Listed below are the calculated Poisson's ratio, volume per atom and transverse speed of sound of 8 crystals that contain aluminium. All values come from SevenNet-0 calculations carried out in SevenNet 0.13.0.

| crystal | Poisson's ratio | volume per atom (Å³) | transverse speed of sound (km/s) |
|---|---|---|---|
| YAl4Ga4InN10 (Pm) | 0.3248 | 10.01 | 3.60 |
| Na2LiAlF6 (Fm-3m) | 0.2617 | 11.28 | 3.28 |
| LaY5Al2O12 (Cm) | 0.3141 | 13.78 | 3.32 |
| Al3BiO6 (C2) | 0.2928 | 14.18 | 2.71 |
| ZrHf3Al12 (Amm2) | 0.3714 | 17.26 | 2.25 |
| ScAl2 (cubic Laves) | 0.3406 | 18.20 | 3.27 |
| Nb6AlSb (F4_132) | 0.3457 | 18.26 | 2.79 |
| AlInAs2 (P-4m2) | 0.3107 | 26.45 | 2.25 |

Although the transverse speed of sound of Na2LiAlF6 (3.28 km/s) is close to that of ScAl2 (3.27 km/s), their volume per atom differs clearly: 11.28 Å³ against 18.20 Å³. The table shows a tendency for the volume per atom to be smaller in crystals whose transverse speed of sound is higher. The tendency does not hold for every pair. For ScAl2, the transverse speed of sound is higher than for Al3BiO6 (3.27 km/s and 2.71 km/s), but the volume per atom is larger (18.20 Å³ and 14.18 Å³). It should be borne in mind that such calculations do not establish whether every one of these crystals can be made. Some are known only on paper.